# Crystals with the zinc-blende structure: volume per atom and Young's modulus

Recorded below are the volume per atom and Young's modulus of 17 crystals with the zinc-blende structure. Every value was calculated with WC using SIESTA.

```
crystal  volume per atom (Å³)  Young's modulus (GPa)
InBi                     38.5                  37.20
InSb                     35.2                  53.31
AgI                      33.6                  12.98
HgSe                     29.8                  30.66
GeSn                     29.2                  76.22
SiSn                     27.4                  92.13
CuI                      26.3                  35.38
InP                      25.9                  81.93
AlAs                     23.3                  99.65
GaAs                     23.2                 104.21
SiGe                     21.8                 140.13
GaP                      20.5                 132.88
InN                      15.9                 126.97
HfC                      15.6                  66.02
MgO                      12.2                 110.17
SiC                      10.5                 438.67
BeO                       6.9                 397.31
```

Sorting the table by Young's modulus shows the volume per atom decreasing for the most part. AlAs and HfC do not fit the pattern. With 99.65 GPa, AlAs has a higher Young's modulus than HfC with 66.02 GPa, yet the volume per atom of AlAs (23.3 Å³) is larger than that of HfC (15.6 Å³). The same holds for SiGe relative to MgO. Its Young's modulus is higher (140.13 GPa against 110.17 GPa), while its volume per atom is larger (21.8 Å³ against 12.2 Å³). The volume per atom ranges from 6.9 Å³ for BeO to 38.5 Å³ for InBi.